# Crystals that contain aluminium: maximum zone-centre phonon frequency without LO shift, minimum direct gap, shear modulus and volume per atom

For each of 11 crystals that contain aluminium the table gives maximum zone-centre phonon frequency without LO shift, minimum direct gap, shear modulus and volume per atom from PBEsol calculations run in VASP 6.6.1.

```json
[
  {"crystal": "Al3P2N", "structure": "I-4m2", "max. phonon at Γ, no LO shift (cm⁻¹)": 529.7, "minimum direct gap (eV)": 0.8, "shear modulus (GPa)": 53.9, "volume per atom (Å³)": 16.43},
  {"crystal": "AlGaAg2Se4", "structure": "I-4", "max. phonon at Γ, no LO shift (cm⁻¹)": 341.6, "minimum direct gap (eV)": 0.6, "shear modulus (GPa)": 18.3, "volume per atom (Å³)": 24.18},
  {"crystal": "InAlSb2", "structure": "I-42d", "max. phonon at Γ, no LO shift (cm⁻¹)": 310.5, "minimum direct gap (eV)": 0.5, "shear modulus (GPa)": 24.8, "volume per atom (Å³)": 31.79},
  {"crystal": "Al4P3N", "structure": "P-43m", "max. phonon at Γ, no LO shift (cm⁻¹)": 517.6, "minimum direct gap (eV)": 0.5, "shear modulus (GPa)": 54.6, "volume per atom (Å³)": 17.37},
  {"crystal": "Al2GaSb3", "structure": "Imm2", "max. phonon at Γ, no LO shift (cm⁻¹)": 313.4, "minimum direct gap (eV)": 0.9, "shear modulus (GPa)": 29.5, "volume per atom (Å³)": 29.09},
  {"crystal": "Sc3AlN4", "structure": "Pmmm", "max. phonon at Γ, no LO shift (cm⁻¹)": 680.0, "minimum direct gap (eV)": 0.2, "shear modulus (GPa)": 163.7, "volume per atom (Å³)": 10.55},
  {"crystal": "Zn2AlAgTe4", "structure": "I-42m", "max. phonon at Γ, no LO shift (cm⁻¹)": 309.5, "minimum direct gap (eV)": 1.1, "shear modulus (GPa)": 20.7, "volume per atom (Å³)": 28.95},
  {"crystal": "AlSnBrN2", "structure": "I-4m2", "max. phonon at Γ, no LO shift (cm⁻¹)": 826.4, "minimum direct gap (eV)": 0.3, "shear modulus (GPa)": 62.5, "volume per atom (Å³)": 15.48},
  {"crystal": "Al2InSbP2", "structure": "I-4m2", "max. phonon at Γ, no LO shift (cm⁻¹)": 394.7, "minimum direct gap (eV)": 0.9, "shear modulus (GPa)": 34.8, "volume per atom (Å³)": 24.80},
  {"crystal": "Li2AlGaO4", "structure": "C2/m", "max. phonon at Γ, no LO shift (cm⁻¹)": 632.3, "minimum direct gap (eV)": 5.0, "shear modulus (GPa)": 92.9, "volume per atom (Å³)": 8.46},
  {"crystal": "AlInS2", "structure": "C2/c", "max. phonon at Γ, no LO shift (cm⁻¹)": 493.4, "minimum direct gap (eV)": 0.8, "shear modulus (GPa)": 11.7, "volume per atom (Å³)": 23.23}
]
```

A higher maximum zone-centre phonon frequency without LO shift generally goes with a smaller volume per atom here, though not in every case. An exception: AlSnBrN2 has a higher maximum zone-centre phonon frequency without LO shift than Li2AlGaO4 (826.4 cm⁻¹ against 632.3 cm⁻¹), yet its volume per atom is larger (15.48 Å³ against 8.46 Å³).